**Calculated density of states near the Fermi level and work function for films with (10-10) faces**

The table lists density of states near the Fermi level and work function for 9 films with (10-10) faces, calculated with PBEsol in VASP 6.6.1. Prior to these calculations, all structures were relaxed with PBE.

| crystal | crystal structure | film | DOS within 0.2 eV of the Fermi level (states/eV per atom) | work function (eV) |
|---|---|---|---|---|
| TiAl(10-10) | P-3m1 | 5.1 Å | 1.3 | 4.228 |
| Fe2Ni(10-10) | P-3m1 | 3.5 Å | 1.2 | 4.207 |
| Ti(10-10) | P6/mmm | 14.5 Å | 1.2 | 3.538 |
| Ti4Co(10-10) | – | 13 Å, Co at the surface | 1.2 | 4.378 |
| Ta2C(10-10) | – | 8 Å, Ta at the surface | 0.8 | 3.764 |
| TaW2(10-10) | CdI2 type | 11.8 Å | 0.7 | 4.260 |
| TiTaN2(10-10) | P-3m1 | 10.2 Å | 0.5 | 4.163 |
| Zr2HfN3(10-10) | – | 8 Å, Hf at the surface | 0.4 | 3.731 |
| AlCu(10-10) | R-3m | 6.4 Å | 0.3 | 4.359 |

The largest value of work function is found for Ti4Co(10-10), the smallest for Ti(10-10). The two values are 4.378 eV and 3.538 eV. Density of states near the Fermi level and work function do not follow each other in any evident way here.